This table gives calculated change in volume per atom and distance to the site's neighbours for 13 point defects in crystals that contain tungsten. The calculations used EAM and were run in LAMMPS.

\begin{tabular}{lrrrr}
\hline
crystal & crystal structure & defect & change in volume (\%) & mean distance to neighbours (Å) \\
\hline
Ta3WMo2 & Amm2 & 12.5\% Ag & 0.8 & 3.00 \\
Ta2WMo2 & I4mm & 10\% Pb & 3.0 & 2.90 \\
TiCu4W & F-43m & 25\% Ta & 0.2 & 2.86 \\
W3Mo & Cmmm & 16.7\% Zr & 3.5 & 2.83 \\
WMo & CsCl type & 25\% Pb & 9.8 & 2.83 \\
TaW & Cmmm & 6.25\% Mo & 0.0 & 2.79 \\
TaWMo2 & P2/m & 25\% Ti & 0.4 & 2.77 \\
WMo2 & CdI2 type & Zr-doped, cell of 27 atoms & 0.9 & 2.77 \\
WMo3 & Cmmm & 16.7\% Ta & 1.5 & 2.75 \\
W & bcc & Ti-doped, cell of 32 atoms & 0.3 & 2.75 \\
W3Mo4 & R3m & Ta-doped, cell of 28 atoms & 0.3 & 2.74 \\
WMo7 & Im-3m & Au-doped, cell of 32 atoms & 0.4 & 2.74 \\
TaCo6W & P-6m2 & 8.33\% Ni & 1.0 & 2.59 \\
\hline
\end{tabular}

The range of distance to the site's neighbours runs from 2.59 Å for TaCo6W with 8.33% Ni up to 3.00 Å for Ta3WMo2 with 12.5% Ag. Knowing the distance to the site's neighbours of a crystal in this table says little about its change in volume per atom.